**Calculated band gap and volume per atom of crystals that contain germanium**

The table lists the band gap and volume per atom of 14 crystals that contain germanium, calculated with SCAN in GPAW.

```
crystal             band gap (eV)  volume per atom (Å³)
SiGe (P-6m2)                  0.5                21.287
GeC (P6_3mc)                  2.4                11.958
SiGe (Imm2)                   0.8                21.292
CoGe2 (fluorite)              0.0                14.439
Ba4GeBr4 (P-43m)              0.3                47.544
ZnAg2Ge (Heusler)             0.0                16.709
Si7Ge (P-43m)                 0.6                20.353
SiGe (Pmma)                   0.6                21.314
Ba3SiGe2Sn3 (R32)             0.0                31.872
Ge5Sn3 (P-43m)                0.0                27.083
ZnCu2GeSe4 (I-42m)            0.0                21.617
SiGe (P-3m1)                  0.3                21.303
Fe6SiGe2 (P-62m)              0.0                12.011
NiPd2PtGe4 (Pm)               0.0                15.194
```

With 47.544 Å³, Ba4GeBr4 has the largest volume per atom of all entries, whereas the volume per atom of GeC, 11.958 Å³, is the smallest. The band gap shows no systematic dependence on the volume per atom for these crystals. A similar volume per atom does not imply a similar band gap: GeC and Fe6SiGe2 agree closely in volume per atom (11.958 Å³ and 12.011 Å³), yet their band gaps are 2.4 eV and 0.0 eV.